The change in volume per atom and distance to the site's neighbours given here for 14 point defects in crystals that contain titanium are computed values. They come from PBE calculations carried out with the unnamed code.

| crystal | crystal structure | defect | change in volume (%) | mean distance to neighbours (Å) |
|---|---|---|---|---|
| BaSr2Ti3O9 | P-3m1 | Sb-doped, cell of 45 atoms | 1.439 | 1.9934 |
| Li2TiCoO4 | C2/m | 12.5% Ni | 0.006 | 2.1161 |
| SrTiO3 | R3m | Bi-doped, cell of 35 atoms | 5.324 | 2.1844 |
| TiRu2WO8 | Cmm2 | 6.25% F | 1.370 | 2.1848 |
| Hf3Ti2N5 | R-3m | 16.7% Zr | 0.303 | 2.2837 |
| Zr3TiWC5 | R3m | 11.1% Hf | −0.192 | 2.3043 |
| ZrTiS4 | Pmmn | V-doped, cell of 24 atoms | −0.349 | 2.4231 |
| TiZnIr2 | Heusler | 12.5% W | 0.674 | 2.6477 |
| Ti3Ni4 | R-3 | Cu-doped, cell of 28 atoms | 0.496 | 2.6856 |
| HfTiSi4 | F222 | Nb-doped, cell of 36 atoms | −0.900 | 2.7189 |
| Ti3Pd5 | P4/mmm | Li-doped, cell of 32 atoms | −0.387 | 2.7340 |
| BaSrTi2O6 | P4mm | Pb-doped, cell of 40 atoms | 0.978 | 2.8474 |
| HfTiSi2Ge2 | F222 | 25% Sn | 5.564 | 2.9284 |
| Ti | hcp | Hf-doped, cell of 36 atoms | 0.852 | 2.9548 |

The data give no sign of a systematic connection between change in volume per atom and distance to the site's neighbours. The change in volume per atom of HfTiSi2Ge2 with 25% Sn is the largest in this set, at 5.564 %. At the other end, Nb-doped HfTiSi4 has a change in volume per atom of −0.900 %. The mean change in volume per atom is 2.580 % for the 3 crystals that contain strontium. It is 0.676 % for all other crystals listed.